Listed below are the density and band gap of 9 crystals of three elements, as calculated with optB88-vdW in SIESTA 5.4.2.

| crystal | structure | density (g/cm³) | band gap (eV) |
|---|---|---|---|
| CuAu3Sn4 | C2/m | 10.2 | 0.0 |
| Ta2SeO3 | P3m1 | 9.3 | 0.0 |
| GaIn3N4 | P3m1 | 6.4 | 0.0 |
| BaTiO3 | cubic perovskite | 6.0 | 1.7 |
| Si2Ge3C3 | R3m | 4.5 | 0.2 |
| ZnCO3 | R-3c | 4.3 | 3.8 |
| Si3Ge3N8 | Pm | 4.2 | 3.0 |
| TiC2O6 | C222 | 2.7 | 2.6 |
| AlBN2 | P-6m2 | 2.4 | 3.0 |

The density and the band gap tend to move in opposite directions: where the density is higher, the band gap is usually smaller. This does not hold for ZnCO3 and TiC2O6. The density of ZnCO3 is higher (4.3 g/cm³ against 2.7 g/cm³), but its band gap of 3.8 eV is larger than the 2.6 eV of TiC2O6.